# Crystals of three elements: minimum direct gap, mean nearest-neighbour distance, density and formation energy

For each of 12 crystals of three elements, the table gives minimum direct gap, mean nearest-neighbour distance, density and formation energy. The values come from calculations with PBEsol, carried out in the unnamed code.

| crystal | minimum direct gap (eV) | mean nearest-neighbour distance (Å) | density (g/cm³) | formation energy (eV/atom) |
|---|---|---|---|---|
| YScO3 (Pmn2_1) | 2.24 | 2.16 | 5.3 | −3.507 |
| Ga5AsP4 (R3m) | 1.28 | 2.36 | 4.4 | −0.384 |
| InAgS2 (I-42d) | 0.26 | 2.49 | 5.0 | −0.440 |
| Ba2Cu2O3 (C2/m) | 2.01 | 1.98 | 5.2 | −1.700 |
| YAlO3 (I4/mcm) | 3.63 | 1.96 | 5.5 | −3.379 |
| Ba2PbAs2 (Cmc2_1) | 0.59 | 2.98 | 6.4 | −0.861 |
| SrZnO2 (Cmcm) | 2.12 | 2.11 | 5.7 | −2.153 |
| LiGaSe2 (I-42d) | 2.12 | 2.44 | 4.2 | −0.886 |
| Y4InN5 (R-3m) | 1.11 | 2.40 | 6.4 | −1.447 |
| Hf3Si3N8 (P-6) | 2.31 | 1.83 | 6.5 | −1.214 |
| AlBiS3 (R3c) | 1.74 | 2.46 | 5.3 | −0.695 |
| HfSeO (half-Heusler) | 0.94 | 2.55 | 8.9 | −1.450 |

Of all entries, Ba2PbAs2 has the largest mean nearest-neighbour distance, 2.98 Å, and Hf3Si3N8 the smallest mean nearest-neighbour distance, 1.83 Å. A larger mean nearest-neighbour distance mostly goes with a smaller minimum direct gap in this set. Against the trend, YScO3, although its mean nearest-neighbour distance (2.16 Å) is larger than that of Ba2Cu2O3 (1.98 Å), has a minimum direct gap of 2.24 eV, which is larger than the 2.01 eV of Ba2Cu2O3. The comparison of LiGaSe2 with Ga5AsP4 is also not in line with the tendency: LiGaSe2 has the larger mean nearest-neighbour distance of the two (2.44 Å for LiGaSe2, 2.36 Å for Ga5AsP4), and nevertheless its minimum direct gap is larger (2.12 eV for LiGaSe2, 1.28 eV for Ga5AsP4).